We calculated the minimum direct gap, maximum zone-centre phonon frequency without LO shift and density of 6 crystals that contain titanium with PBEsol, using the unnamed code, and collected the results in the table.

| crystal | structure | minimum direct gap (eV) | max. phonon at Γ, no LO shift (cm⁻¹) | density (g/cm³) |
|---|---|---|---|---|
| TiZnCu2S4 | Pmn2_1 | 0.9 | 429 | 4.16 |
| ZrTiO4 | I4_1md | 2.5 | 786 | 4.89 |
| TiGeO4 | I4_1/a | 2.7 | 789 | 5.44 |
| Mg2TiSnO6 | Pmm2 | 2.3 | 816 | 3.95 |
| TiSiO4 | I4_1md | 1.6 | 872 | 4.27 |
| Ca2ZrTiO6 | P4/mcc | 2.8 | 882 | 4.35 |

The density ranges from 3.95 g/cm³ for Mg2TiSnO6 up to 5.44 g/cm³ for TiGeO4. Compare the density and minimum direct gap columns: a higher density tends to go with a larger minimum direct gap. An exception is TiZnCu2S4: its density is higher than that of Mg2TiSnO6 (4.16 g/cm³ against 3.95 g/cm³), yet its minimum direct gap is smaller (0.9 eV against 2.3 eV).